## Calculated electron affinity, ionisation energy and minimum direct gap across films with (001) faces

This table gathers 15 films with (001) faces and gives the electron affinity, ionisation energy and minimum direct gap of each, as PBEsol predicts them in VASP 6.6.1. All calculations start from crystal structures that PBE has already relaxed.

| crystal | crystal structure | film | electron affinity (eV) | ionisation energy (eV) | minimum direct gap (eV) |
|---|---|---|---|---|---|
| Si(001) | Cmcm | 6.4 Å, H-capped | 3.880 | 4.5 | 0.69 |
| SiGe(001) | Pmma | 16.8 Å, H-capped | 3.862 | 4.6 | 0.74 |
| PbS(001) | rock salt | 9.0 Å | 3.639 | 4.6 | 0.94 |
| In2WO6(001) | P4_2/mnm | 19.3 Å | 3.570 | 4.8 | 1.24 |
| Si3Ge(001) | Cmcm | 5.9 Å, H-capped | 3.369 | 4.8 | 1.42 |
| AlGaS3(001) | C2/m | 20.6 Å | 5.206 | 6.5 | 1.51 |
| NaBiO2(001) | C2/c | 9.6 Å | 2.742 | 4.6 | 1.89 |
| Si2SnO6(001) | C2/c | 5.1 Å | 5.150 | 6.9 | 1.92 |
| AgCl(001) | rock salt | 14.0 Å | 4.689 | 5.6 | 2.19 |
| HfSnO4(001) | P2_1/c | 5.4 Å | 4.598 | 6.9 | 2.29 |
| LaAsO3(001) | P2_1/m | 18.2 Å | 2.469 | 5.1 | 2.66 |
| HfTiO4(001) | P2/c | 10.2 Å | 4.059 | 6.8 | 2.77 |
| MgTi2O5(001) | Cmcm | 5.1 Å | 3.394 | 6.1 | 3.01 |
| ScAlO3(001) | C2/m | 11.5 Å | 3.189 | 6.5 | 3.33 |
| MgF2(001) | Pa-3 | 10.0 Å | 2.909 | 8.2 | 5.33 |

Crystals with a larger minimum direct gap mostly have a higher ionisation energy as well. Compare MgTi2O5(001) with Si2SnO6(001). The minimum direct gap is larger for MgTi2O5(001), 3.01 eV against 1.92 eV, and still the ionisation energy of MgTi2O5(001) is lower: 6.1 eV against 6.9 eV. NaBiO2(001) and Si2SnO6(001) have nearly the same minimum direct gap, 1.89 eV and 1.92 eV, but clearly different ionisation energies, 4.6 eV and 6.9 eV. Split the table in two: 4 crystals contain silicon and average a minimum direct gap of 1.19 eV, and the remaining ones average 2.47 eV.